### Hafnium-doped crystals compared by gap between filled and empty levels and distance to the site's neighbours

We calculated the gap between filled and empty levels and distance to the site's neighbours for 6 hafnium-doped crystals with PBE in Quantum ESPRESSO, and the results are listed below.

```
crystal    crystal structure                                                             defect  gap between filled and empty levels (eV)  mean distance to neighbours (Å)
BaTiO3                   R3m                                         Hf-doped, cell of 35 atoms                                       2.6                            2.044
ScAlGa2N4               P3m1                                         Hf-doped, cell of 32 atoms                                       0.0                            2.049
TaNbO5                  Pmm2                                         Hf-doped, cell of 28 atoms                                       0.0                            2.064
KLaTi2O6                Amm2                                         Hf-doped, cell of 30 atoms                                       2.4                            2.078
SrZrO3                  Imma                                         Hf-doped, cell of 30 atoms                                       3.6                            2.099
ScAlN2                P4/mmm  Hf-doped, +2% biaxial strain in the (001) plane, cell of 32 atoms                                       0.0                            2.182
```

In this table, the gap between filled and empty levels and the distance to the site's neighbours are not related in any clear way.